Table of mean nearest-neighbour distance and Fermi velocity for crystals of three elements

Below you'll find 9 crystals of three elements with their mean nearest-neighbour distance and Fermi velocity. These are calculated values. The method was PBE, run in GPAW 26.7.0.

\begin{tabular}{lrrr}
\hline
crystal & structure & mean nearest-neighbour distance (Å) & mean Fermi velocity (×10⁵ m/s) \\
\hline
VWC2 & P-4m2 & 1.9913 & 3.5 \\
ZrHfC & R3m & 2.2816 & 3.7 \\
Ta2SiC & Pmm2 & 2.3652 & 3.1 \\
VMoSi2 & Cmmm & 2.4894 & 4.7 \\
NiPtRu2 & P4mm & 2.6279 & 3.7 \\
Zn2AuPd & Heusler & 2.7082 & 11.3 \\
NiPtTe2 & P-3m1 & 2.7134 & 5.1 \\
Li2CuBi & Heusler & 2.8277 & 7.0 \\
SrCdP & P-6m2 & 2.8653 & 4.7 \\
\hline
\end{tabular}

For Fermi velocity, Zn2AuPd is at the top with 11.3 ×10⁵ m/s. Ta2SiC is at the bottom with 3.1 ×10⁵ m/s. Crystals with a higher Fermi velocity mostly have a larger mean nearest-neighbour distance as well. It is a tendency, not a strict rule.

Zn2AuPd is one case that doesn't fit. Its Fermi velocity of 11.3 ×10⁵ m/s is higher than the 4.7 ×10⁵ m/s of SrCdP. Its mean nearest-neighbour distance of 2.7082 Å is smaller than the 2.8653 Å of SrCdP. Averaged over the 3 crystals that contain carbon, the Fermi velocity is 3.4 ×10⁵ m/s. For the rest it is 6.1 ×10⁵ m/s.